Crystals of space group P4mm: elastic constant C33, elastic constant C12, Poisson's ratio and elastic constant C13

Here we turn to 11 crystals of space group P4mm. Their elastic constant C33, elastic constant C12, Poisson's ratio and elastic constant C13, as calculated with SevenNet-l3i5 in SevenNet, are listed in the table that follows.

| crystal | C33 (GPa) | C12 (GPa) | Poisson's ratio | C13 (GPa) |
|---|---|---|---|---|
| InAg9SnSb | 91.94 | 68.8 | 0.4341 | 68.4 |
| ScVSi2S2 | 111.22 | 62.1 | 0.3026 | 71.2 |
| Cu8Sb3As | 103.75 | 72.8 | 0.4137 | 79.5 |
| CaZrO3 | 77.72 | 54.4 | 0.4095 | 82.7 |
| MnAlCoNi | 213.43 | 206.6 | 0.3701 | 132.8 |
| ZrTiNb2N4 | 269.07 | 259.4 | 0.3170 | 150.1 |
| Ti3NbCN3 | 579.74 | 228.6 | 0.2849 | 168.7 |
| Fe2Co3Pt3 | 231.76 | 218.6 | 0.3444 | 185.8 |
| AlCoAgPt | 222.44 | 153.2 | 0.4090 | 194.6 |
| NiCuIrRu | 241.32 | 181.7 | 0.3481 | 210.9 |
| AlCoNiRe | 311.87 | 206.8 | 0.3763 | 248.9 |

On the whole, crystals with a higher elastic constant C13 also tend to have a higher elastic constant C33, although the trend is not without exceptions. AlCoAgPt is one case that doesn't fit. Its elastic constant C13 of 194.6 GPa is higher than the 150.1 GPa of ZrTiNb2N4. Its elastic constant C33 of 222.44 GPa is lower than the 269.07 GPa of ZrTiNb2N4. The elastic constant C13 is highest for AlCoNiRe, where it reaches 248.9 GPa, and lowest for InAg9SnSb, where it comes to 68.4 GPa. These calculations do not show whether each crystal here can be made, and a few of them exist only on paper.